Calculations with PBEsol in the unnamed plane-wave code provided the Drude plasma energy and mean nearest-neighbour distance of 8 crystals that contain gallium, which are summarized in the table below.

| crystal | structure | Drude plasma energy (eV) | mean nearest-neighbour distance (Å) |
|---|---|---|---|
| AlGa2 | fluorite | 9.5 | 2.659 |
| GaInSb2 | C222 | 7.6 | 2.880 |
| GaAuPdSb | P3m1 | 6.2 | 2.660 |
| SrGa2Ag3 | P6/mmm | 5.3 | 2.800 |
| GaAgPtRu | F-43m | 4.9 | 2.671 |
| TiGaAgRu | I-4m2 | 4.5 | 2.656 |
| V2GaC | R-3m | 4.1 | 2.173 |
| Ti2GaC | R-3m | 3.9 | 2.271 |

When the crystals are compared pairwise, the one with the larger mean nearest-neighbour distance mostly has the higher Drude plasma energy too. Not every pair follows the rule. For SrGa2Ag3 the mean nearest-neighbour distance is 2.800 Å and for AlGa2 it is 2.659 Å, yet the Drude plasma energy of SrGa2Ag3 (5.3 eV) is lower than that of AlGa2 (9.5 eV). AlGa2 and TiGaAgRu have nearly the same mean nearest-neighbour distance (2.659 Å and 2.656 Å), but their Drude plasma energy differs clearly: 9.5 eV against 4.5 eV. Not every crystal considered here is necessarily one that can be made. The calculations do not decide this, and some of the structures exist only on paper.